The table below lists the mean nearest-neighbour distance and surface energy of 16 films with (100) faces that contain silicon, calculated at the PBEsol level with VASP.

```
crystal,crystal structure,film,mean nearest-neighbour distance (Å),surface energy (J/m²)
HfSi(100),Pnma,10.2 Å,2.538,2.708
ZrCo2Si2(100),I4/mmm,7.4 Å,2.322,2.884
Si9C(100),Imm2,5.5 Å,2.123,1.284
Ti2Ag2SiGe(100),Pmn2_1,5.7 Å,2.546,1.785
Si2GeC(100),Pmn2_1,8.5 Å,1.992,1.206
NdRh2Si2(100),I4/mmm,8.1 Å,2.494,2.027
HfSiSe(100),P4/nmm,7.2 Å,2.595,1.691
HfCo2Si2(100),I4/mmm,7.4 Å,2.315,2.890
SiGeO4(100),Pmn2_1,8.4 Å,1.754,2.300
HfMoSi(100),Pnma,3.5 Å,2.543,2.924
IrSi(100),Pnma,8.3 Å,2.382,2.849
HfTiSi2(100),Pmn2_1,7.4 Å,2.479,2.143
Y2AlSi2(100),Immm,4.1 Å,2.653,1.460
TiSi2(100),Fddd,6.0 Å,2.472,2.398
TiNiSi2(100),Pmmn,7.7 Å,2.332,1.509
Ni6SiSe2(100),I4mm,7.1 Å,2.296,1.445
```

Within this table, the surface energy and the mean nearest-neighbour distance show no clear relation to each other. A mean surface energy of 2.471 J/m² is found for the 5 crystals that contain hafnium, against 1.922 J/m² for the remaining crystals. Among the crystals in the table, HfMoSi(100) has the highest surface energy (2.924 J/m²), whereas Si2GeC(100) has the lowest (1.206 J/m²).